## Crystals that contain bromine: minimum optical phonon frequency, elastic constant C33 and shear modulus

This screening covers 15 crystals that contain bromine. For each crystal, the minimum optical phonon frequency, elastic constant C33 and shear modulus were computed at the PET-OMat-S level using UPET 0.3.1.

```
crystal       structure  min. optical phonon at Γ (cm⁻¹)  C33 (GPa)  shear modulus (GPa)
Cs4PBr             R-3m                            31.31         11                  3.5
Li5BrCl4         I4/mmm                            64.82         47                 19.0
Li2IBr           P4/mmm                           -90.99         37                 14.0
Ti2SnBrN3        P4/mmm                            60.02        262                 74.0
NaHgBr2            R-3m                            32.18         30                  7.4
Y2ZnP2Br2           R3m                            31.67         43                 11.3
Ba2PBr             R-3m                            56.75         37                 14.6
ZrBrCl           P4/nmm                           102.70        121                 37.8
Sr10As5Br4Cl       R-3m                            14.49         35                 15.0
Cu2IBr              R3m                            28.74         65                 12.0
Li5BrCl4           R-3m                            50.71         62                 19.0
CrCuAsBr            R3m                            27.22         85                 17.4
HfBrCl           P4/nmm                            96.05        173                 59.1
NaTiBrN             R3m                            82.11        108                 35.6
Ti2BrN            P-6m2                           173.51        273                101.6
```

Of all crystals listed, Ti2BrN has the highest minimum optical phonon frequency (173.51 cm⁻¹). Li2IBr has the lowest minimum optical phonon frequency (-90.99 cm⁻¹). There is a tendency for minimum optical phonon frequency and shear modulus to move in the same direction. Crystals with a higher minimum optical phonon frequency mostly show a higher shear modulus. NaHgBr2 and Sr10As5Br4Cl run against this trend. NaHgBr2 has the higher minimum optical phonon frequency (32.18 cm⁻¹ against 14.49 cm⁻¹). Yet its shear modulus is lower, at 7.4 GPa against 15.0 GPa. The 3 crystals that contain nitrogen have a mean minimum optical phonon frequency of 105.21 cm⁻¹. For the others, the mean is 37.14 cm⁻¹.

In the table of phonon frequencies, imaginary frequencies are listed as negative numbers. Where such a value appears, the structure is not stable as given.